Crystals that contain germanium: minimum optical phonon frequency, bulk modulus and Young's modulus

Here we compare 7 crystals that contain germanium by their minimum optical phonon frequency, bulk modulus and Young's modulus. All values come from calculations with MACE-MPA-0 in MACE.

```
crystal           min. optical phonon at Γ (cm⁻¹)  bulk modulus (GPa)  Young's modulus (GPa)
CrWSi2Ge2 (Amm2)                              133                 171                 305.41
NiPtRu2Ge4 (Pm)                                58                 133                 136.82
TiNi2Ge (Pmmn)                                102                 163                 101.41
SiGe2Sn3 (P3m1)                                41                  59                  58.90
CaCu2GeSe4 (I-4)                               46                  48                  28.31
CuGeSe3 (R3c)                                  57                  59                  27.02
GePb9 (R3m)                                    11                  29                  15.06
```

As a rule, the Young's modulus is higher where the bulk modulus is higher. Compare TiNi2Ge with NiPtRu2Ge4: the bulk modulus is 163 GPa for TiNi2Ge and 133 GPa for NiPtRu2Ge4, while the Young's modulus is 101.41 GPa and 136.82 GPa. So the crystal with the higher bulk modulus here has the lower Young's modulus. Of all entries, CrWSi2Ge2 has the highest Young's modulus, at 305.41 GPa, and GePb9 the lowest Young's modulus, at 15.06 GPa.

Some of these crystals exist only on paper, and calculations like these cannot show whether all of them can be made.